Basal-plane phonon-limited resistivity at 300 K, electron–phonon coupling constant and volume per atom computed for crystals of two elements

The table lists basal-plane phonon-limited resistivity at 300 K, electron–phonon coupling constant and volume per atom for 7 crystals of two elements, calculated with r2SCAN in the unnamed code.

```
crystal  structure  basal-plane phonon-limited resistivity at 300 K (μΩ cm)  electron–phonon coupling λ  volume per atom (Å³)
LaS      NiAs type                                                     53.5                       0.447                 26.26
AgAu          P3m1                                                      2.5                       0.203                 17.41
NbMo5       P4/mmm                                                      5.3                       0.324                 15.99
Pt3Rh       P4/mmm                                                     11.8                       0.626                 14.91
CuPt3       I4/mmm                                                     21.3                       0.574                 14.46
AlNi       WC type                                                      7.1                       0.163                 12.17
HfN      NiAs type                                                     32.0                       0.428                 11.61
```

The volume per atom ranges from 11.61 Å³ for HfN to 26.26 Å³ for LaS. Here the volume per atom says little about the basal-plane phonon-limited resistivity at 300 K.